**Distance to the site's neighbours and change in volume per atom for a set of point defects in crystals that contain cadmium**

Below are the distance to the site's neighbours and change in volume per atom for 16 point defects in crystals that contain cadmium, calculated with SevenNet-l3i5+D3(BJ) as implemented in SevenNet.

```json
[
  {"crystal": "CdH2O2", "crystal structure": "P-3m1", "defect": "F-doped, −1.6% biaxial strain in the (0001) plane, cell of 30 atoms", "mean distance to neighbours (Å)": 1.56, "change in volume (%)": 1.08},
  {"crystal": "Zn3CdO4", "crystal structure": "Pm", "defect": "Cu-doped, cell of 32 atoms", "mean distance to neighbours (Å)": 1.99, "change in volume (%)": -2.32},
  {"crystal": "ZnCdSiGeO6", "crystal structure": "R3", "defect": "Ga-doped, cell of 40 atoms", "mean distance to neighbours (Å)": 1.99, "change in volume (%)": 2.01},
  {"crystal": "MgCdSn2O6", "crystal structure": "R3", "defect": "Ga-doped, cell of 40 atoms", "mean distance to neighbours (Å)": 2.05, "change in volume (%)": -0.98},
  {"crystal": "Mg2ZnCdO4", "crystal structure": "P4mm", "defect": "Cu-doped, cell of 32 atoms", "mean distance to neighbours (Å)": 2.18, "change in volume (%)": 0.84},
  {"crystal": "CdO", "crystal structure": "P4_2/mnm", "defect": "N-doped, cell of 32 atoms", "mean distance to neighbours (Å)": 2.18, "change in volume (%)": -0.12},
  {"crystal": "MgZnCdO3", "crystal structure": "Cm", "defect": "16.7% La", "mean distance to neighbours (Å)": 2.27, "change in volume (%)": 3.27},
  {"crystal": "Zn2CdO3", "crystal structure": "R3", "defect": "P-doped, cell of 24 atoms", "mean distance to neighbours (Å)": 2.32, "change in volume (%)": 4.18},
  {"crystal": "ZnCd3S4", "crystal structure": "P3m1", "defect": "Ga-doped, −2.4% biaxial strain in the (0001) plane, cell of 32 atoms", "mean distance to neighbours (Å)": 2.33, "change in volume (%)": 0.30},
  {"crystal": "CdSnP2", "crystal structure": "I-42d", "defect": "Ga-doped, cell of 32 atoms", "mean distance to neighbours (Å)": 2.41, "change in volume (%)": -1.24},
  {"crystal": "CdP2", "crystal structure": "I4_122", "defect": "Al-doped, cell of 24 atoms", "mean distance to neighbours (Å)": 2.44, "change in volume (%)": -2.42},
  {"crystal": "Cd3TeSe2", "crystal structure": "P6_3mc", "defect": "Zn-doped, cell of 36 atoms", "mean distance to neighbours (Å)": 2.50, "change in volume (%)": -1.29},
  {"crystal": "CdTe", "crystal structure": "wurtzite", "defect": "5.56% Ge", "mean distance to neighbours (Å)": 2.57, "change in volume (%)": -0.66},
  {"crystal": "Li2CdSnS4", "crystal structure": "Pmn2_1", "defect": "Cl-doped, cell of 32 atoms", "mean distance to neighbours (Å)": 2.59, "change in volume (%)": 1.16},
  {"crystal": "Cd2PCl", "crystal structure": "P3m1", "defect": "8.33% Bi", "mean distance to neighbours (Å)": 2.67, "change in volume (%)": 2.75},
  {"crystal": "Cd2TeSe", "crystal structure": "P3m1", "defect": "Sb-doped, cell of 36 atoms", "mean distance to neighbours (Å)": 2.77, "change in volume (%)": 0.31}
]
```

Looking at the change in volume per atom, the extremes are P-doped Zn2CdO3 at 4.18 % and Al-doped CdP2 at -2.42 %. There is no obvious connection between the distance to the site's neighbours and the change in volume per atom across these crystals. Despite a very similar distance to the site's neighbours, 2.32 Å and 2.33 Å, the change in volume per atom of P-doped Zn2CdO3 (4.18 %) is clearly different from that of Ga-doped ZnCd3S4 (0.30 %).